Formation energy, bulk modulus, volume per atom and band gap in a set of crystals of space group I4/mmm that contain tin

The table below gives the formation energy, bulk modulus, volume per atom and band gap of 8 crystals of space group I4/mmm that contain tin, calculated with PBE in the unnamed code.

| crystal | formation energy (eV/atom) | bulk modulus (GPa) | volume per atom (Å³) | band gap (eV) |
|---|---|---|---|---|
| KLaZrSnO6 | -2.6460 | 151 | 14.1 | 3.7 |
| Ba4ZrTiSn2O12 | -2.6822 | 146 | 14.3 | 1.9 |
| Ba3Sn2O7 | -2.2686 | 109 | 15.9 | 1.7 |
| CuAgSn | 0.0437 | 69 | 19.0 | 0.0 |
| Y2InSn5 | -0.4413 | 57 | 26.2 | 0.0 |
| YScSn | -0.6643 | 64 | 26.7 | 0.0 |
| InSn3 | 0.0379 | 44 | 27.9 | 0.0 |
| SnPb6Se7 | -0.5486 | 47 | 29.8 | 0.2 |

- On the whole, the band gap and the formation energy move in opposite directions: a larger band gap mostly goes with a lower formation energy.
- One exception is KLaZrSnO6. Its band gap of 3.7 eV is larger than the 1.9 eV of Ba4ZrTiSn2O12, but its formation energy, -2.6460 eV/atom, is higher than that of Ba4ZrTiSn2O12, -2.6822 eV/atom.
- Of the crystals listed, 3 contain oxygen. Their mean band gap is 2.4 eV, compared with 0.0 eV for the others.